In the table, 13 crystals that contain aluminium are listed together with their Fermi velocity and density of states near the Fermi level, obtained from LDA calculations performed in GPAW 26.7.0. All structures were relaxed beforehand with PBE, and these geometries were kept for the present calculations. No calculation is involved in the mean atomic mass, which is determined by the formula.

| crystal | structure | mean atomic mass (u) | mean Fermi velocity (×10⁵ m/s) | DOS within 0.2 eV of the Fermi level (states/eV per atom) |
|---|---|---|---|---|
| Zr2TiAl | Heusler | 64.3 | 1.9 | 1.46 |
| TiAl | R-3m | 37.4 | 2.8 | 1.12 |
| TiAlCoAg | P4mm | 60.4 | 2.6 | 0.91 |
| AlCoAg | P3m1 | 64.6 | 3.0 | 0.83 |
| TaAlCo2 | P4/mmm | 81.4 | 3.6 | 0.75 |
| AlW3 | Immm | 144.6 | 4.0 | 0.68 |
| TiAlCoRh | P4mm | 59.2 | 2.7 | 0.64 |
| MnAl | P4/mmm | 41.0 | 4.5 | 0.58 |
| TiAlInCu | P4mm | 63.3 | 3.2 | 0.58 |
| Al3Rh | P4/mmm | 46.0 | 7.2 | 0.40 |
| Al3Ag | C2/m | 47.2 | 11.2 | 0.35 |
| Al3Cu | C2/m | 36.1 | 11.0 | 0.34 |
| AlInTe2 | R-3m | 99.3 | 6.8 | 0.19 |

Of the crystals listed, Al3Ag has the highest Fermi velocity, 11.2 ×10⁵ m/s, and Zr2TiAl has the lowest Fermi velocity, 1.9 ×10⁵ m/s. In general, the density of states near the Fermi level is lower where the Fermi velocity is higher. A counterexample is AlCoAg, whose Fermi velocity (3.0 ×10⁵ m/s) is higher than that of TiAlCoRh (2.7 ×10⁵ m/s) but whose density of states near the Fermi level (0.83 states/eV per atom) is higher than the value for TiAlCoRh (0.64 states/eV per atom). AlW3 and TiAlInCu likewise depart from the tendency. The Fermi velocity of AlW3 is higher (4.0 ×10⁵ m/s versus 3.2 ×10⁵ m/s), but its density of states near the Fermi level of 0.68 states/eV per atom is higher than the 0.58 states/eV per atom obtained for TiAlInCu. The 5 crystals that contain titanium have a mean Fermi velocity of 2.6 ×10⁵ m/s, against 6.4 ×10⁵ m/s for the rest.